**How crystals of space group Amm2 that contain phosphorus compare in band gaps**

Using Quantum ESPRESSO and WC, we calculated the band gaps for 8 crystals of space group Amm2 that contain phosphorus, and the table shows the results. Before these calculations, the structures had been relaxed with PBE. The mean atomic mass is not a calculated result. It follows directly from each crystal's formula.

| crystal | mean atomic mass (u) | band gap (eV) |
|---|---|---|
| Sc2ZrRu3P3 | 64 | 0.000 |
| Al4SbP3 | 40 | 0.338 |
| Al4AsP3 | 34 | 1.215 |
| Al4As3P | 45 | 1.209 |
| ScZr2Ru3P3 | 69 | 0.000 |
| In4AsP3 | 78 | 0.000 |
| Ga4As3P | 67 | 0.313 |
| Al4BiP3 | 51 | 0.000 |

In Al4AsP3 1.215 eV, Al4SbP3 0.338 eV, Al4BiP3 0.000 eV, one element moves down its group while the rest stay the same, and each step lowers the band gap. A higher mean atomic mass mostly comes with a smaller band gap. Ga4As3P and Al4BiP3 go against this trend. Ga4As3P has the higher mean atomic mass (67 u against 51 u), yet its band gap is larger, at 0.313 eV against 0.000 eV. On average, the band gap is 0.691 eV for the 4 crystals that contain aluminium and 0.078 eV for the others.